We begin with a table of 8 crystals of the Cu3Au type and their density of states near the Fermi level and maximum atomic spin moment. The values come from calculations with PW91, carried out in FLEUR. The crystal structures were relaxed beforehand with PBEsol, a different method from the one used for these values. Unlike the other columns, the mean atomic mass does not come from the calculations but from the formula of each crystal.

| crystal | DOS within 0.2 eV of the Fermi level (states/eV per atom) | max. spin moment of an atom (μB) | mean atomic mass (u) |
|---|---|---|---|
| AgRu3 | 1.442 | 0.5 | 102.77 |
| Ni3Pt | 1.615 | 0.7 | 92.79 |
| CoCu3 | 1.005 | 1.3 | 62.39 |
| Fe3Ge | 0.709 | 2.2 | 60.04 |
| GaFe3 | 0.542 | 2.3 | 59.31 |
| FeNi3 | 0.748 | 2.8 | 57.98 |
| MnNi3 | 1.090 | 3.0 | 57.75 |
| Fe3Ni | 1.381 | 1.8 | 56.56 |

The maximum atomic spin moment and the mean atomic mass tend to move in opposite directions: where the maximum atomic spin moment is larger, the mean atomic mass is mostly lower. We should not read too much into this tendency. For GaFe3 the maximum atomic spin moment is 2.3 μB and for Fe3Ni it is 1.8 μB, so GaFe3 has the larger maximum atomic spin moment. Its mean atomic mass, however, is higher, at 59.31 u against 56.56 u.